The table lists the change in volume per atom, density of states near the Fermi level and distance to the site's neighbours of 7 gold-doped crystals, calculated with HSE06 in the unnamed plane-wave code.

| crystal | crystal structure | defect | change in volume (%) | DOS within 0.4 eV of the Fermi level (states/eV per atom) | mean distance to neighbours (Å) |
|---|---|---|---|---|---|
| Pt2Si | P31m | Au-doped, cell of 27 atoms | 0.7 | 0.100 | 2.82 |
| AlIr | CsCl type | Au-doped, cell of 32 atoms | 1.3 | 0.214 | 2.62 |
| MoP | WC type | Au-doped, cell of 36 atoms | 1.3 | 0.268 | 2.54 |
| TaPd3 | I4/mmm | Au-doped, cell of 36 atoms | 0.4 | 0.277 | 2.80 |
| MoN | P6_3/mmc | Au-doped, cell of 32 atoms | 2.1 | 0.308 | 2.35 |
| CuPt7 | Fm-3m | Au-doped, cell of 32 atoms | 0.6 | 0.815 | 2.78 |
| Cr3Rh | Pm-3n | Au-doped, cell of 32 atoms | 1.8 | 0.822 | 2.65 |

The distance to the site's neighbours ranges from 2.35 Å for Au-doped MoN to 2.82 Å for Au-doped Pt2Si. Where the distance to the site's neighbours is larger, the change in volume per atom is mostly smaller. Au-doped Cr3Rh and Au-doped MoP depart from this. Au-doped Cr3Rh has the larger distance to the site's neighbours (2.65 Å against 2.54 Å), yet its change in volume per atom is larger (1.8 % against 1.3 %).